Using GPAW and PW91, we determined the volume per atom and band gap of 8 crystals that contain fluorine. The table summarizes these results. The column for mean atomic mass followed from the composition alone and did not depend on the calculations.

```
crystal  structure  volume per atom (Å³)  mean atomic mass (u)  band gap (eV)
CaF2        Pmc2_1                14.573                  26.0          6.337
SrClF       P4/nmm                20.234                  47.4          5.952
SrPbF4      P4/mmm                17.218                  61.8          4.275
SrZnF4      P4/mmm                13.587                  38.2          3.933
TlF3          R-3c                17.109                  65.3          1.846
HgF2      fluorite                14.904                  79.5          1.083
CoF2        rutile                11.954                  32.3          0.482
K2PdF4      I4/mmm                17.825                  37.2          0.000
```

The band gap ranged from 0.000 eV for K2PdF4 to 6.337 eV for CaF2. We found no systematic connection between the band gap and the volume per atom here. The mean band gap was 4.720 eV among the 3 crystals that contain strontium and 1.950 eV among the others.